## Crystals of space group P-3m1 that contain carbon: densities of states near the Fermi level

Below are densities of states near the Fermi level for 6 crystals of space group P-3m1 that contain carbon, as obtained from calculations with PBE in CP2K. The geometries were taken from a previous relaxation with PBEsol. The column for mean atomic mass is computed from the formula alone.

\begin{tabular}{lrr}
\hline
crystal & DOS within 0.2 eV of the Fermi level (states/eV per atom) & mean atomic mass (u) \\
\hline
HfTa2C3 & 0.3 & 96 \\
Hf2TiC3 & 0.1 & 73 \\
Nb3P2C & 0.5 & 59 \\
TiNbAlC & 0.3 & 45 \\
CrMoC2 & 0.5 & 43 \\
VCr5C4 & 0.9 & 36 \\
\hline
\end{tabular}

Density of states near the Fermi level and mean atomic mass tend to move in opposite directions here. Crystals with a higher density of states near the Fermi level mostly show a lower mean atomic mass. HfTa2C3 and Hf2TiC3 do not follow this tendency. HfTa2C3 has the higher density of states near the Fermi level (0.3 states/eV per atom against 0.1 states/eV per atom), but its mean atomic mass is higher (96 u against 73 u). The highest density of states near the Fermi level in the table belongs to VCr5C4 (0.9 states/eV per atom), the lowest to Hf2TiC3 (0.1 states/eV per atom).